# Results for point defects in crystals that contain silver: outward shift of the neighbours and maximum shift of a host atom

For 8 point defects in crystals that contain silver, we calculated the outward shift of the neighbours and maximum shift of a host atom with EAM, using LAMMPS. The results are collected in the table below.

\begin{tabular}{lrrrr}
\hline
crystal & crystal structure & defect & mean outward shift of neighbours (Å) & max. shift of a host atom (Å) \\
\hline
Ni7Ag & Fm-3m & Ag-on-Ni antisite (next to 2 Ag and 10 Ni), cell of 32 atoms & 0.06 & 0.063 \\
AlCuAg & P3m1 & Ag-on-Al antisite, cell of 27 atoms & 0.01 & 0.011 \\
AgAu & R-3m & Au-on-Ag antisite, cell of 32 atoms & -0.01 & 0.020 \\
AgW3 & P2/m & Ag vacancy, cell of 23 atoms & -0.02 & 0.107 \\
Ag3Au5 & I4/mmm & Au vacancy (next to 4 Ag and 8 Au), cell of 31 atoms & -0.03 & 0.102 \\
Ag2Au & Cm & Ag vacancy (site 2 of 8), cell of 35 atoms & -0.03 & 0.087 \\
AgAu3 & R-3m & Au vacancy (site 4 of 4), cell of 31 atoms & -0.04 & 0.085 \\
AgPb & CsCl type & Pb vacancy, cell of 31 atoms & -0.38 & 0.379 \\
\hline
\end{tabular}

The Pb vacancy in AgPb has the largest maximum shift of a host atom in the table, at 0.379 Å, and the Ag-on-Al antisite in AlCuAg has the smallest maximum shift of a host atom, at 0.011 Å. The maximum shift of a host atom and the outward shift of the neighbours largely run against each other here: a larger maximum shift of a host atom usually comes with a smaller outward shift of the neighbours. One departure concerns the Ag vacancy in AgW3 and the Au vacancy in AgAu3. With 0.107 Å, the Ag vacancy in AgW3 has a larger maximum shift of a host atom than the Au vacancy in AgAu3 with 0.085 Å, but its outward shift of the neighbours is larger: −0.02 Å compared with −0.04 Å.